# Worked example: Young's modulus, volume per atom, transverse speed of sound and bulk modulus of crystals of two elements

We start from 16 crystals of two elements. For each of them the table gives the Young's modulus, volume per atom, transverse speed of sound and bulk modulus, calculated at the SevenNet-l3i5 level with SevenNet.

| crystal | Young's modulus (GPa) | volume per atom (Å³) | transverse speed of sound (km/s) | bulk modulus (GPa) |
|---|---|---|---|---|
| Ni3Os (I4/mmm) | 277.9 | 11.65 | 2.8 | 331.1 |
| NbIr3 (Cu3Au type) | 289.6 | 15.19 | 2.4 | 310.9 |
| TiN (rock salt) | 362.3 | 9.60 | 5.1 | 290.2 |
| TaCo3 (Cu3Au type) | 202.8 | 12.07 | 2.5 | 243.6 |
| CuIr (NiAs type) | 199.0 | 13.64 | 2.2 | 237.5 |
| Fe3Pd2 (P4/mmm) | 137.8 | 13.49 | 2.3 | 196.6 |
| AuPt (P4/mmm) | 111.3 | 16.74 | 1.4 | 193.8 |
| Ta3Nb (Cmmm) | 48.6 | 18.36 | 1.1 | 189.8 |
| CuAu3 (Cu3Au type) | 66.0 | 16.66 | 1.2 | 135.8 |
| Si3Ge (P-4m2) | 113.1 | 21.19 | 3.8 | 85.6 |
| Si7Ge3 (Cm) | 110.3 | 21.33 | 3.7 | 83.9 |
| Ti5Se4 (I4/m) | 90.0 | 18.50 | 2.5 | 81.5 |
| Si3Ge7 (R3m) | 88.1 | 22.62 | 2.8 | 71.3 |
| InP (NiAs type) | 38.6 | 21.73 | 1.6 | 67.7 |
| Si5Sn3 (Pm) | 71.5 | 25.86 | 2.6 | 54.8 |
| La3Pd2 (R-3) | 10.6 | 28.32 | 0.7 | 44.0 |

Crystals with a higher bulk modulus mostly have a smaller volume per atom, although this is a tendency rather than a strict rule. NbIr3 and TaCo3 go against this. The bulk modulus is higher for NbIr3 (310.9 GPa) than for TaCo3 (243.6 GPa), whereas the volume per atom of NbIr3, 15.19 Å³, is larger than that of TaCo3, 12.07 Å³. If we take only the 4 crystals that contain silicon, we find a mean volume per atom of 22.75 Å³, compared with 16.33 Å³ for all others. No crystal in the table exceeds La3Pd2 in volume per atom (28.32 Å³), and none falls below TiN (9.60 Å³).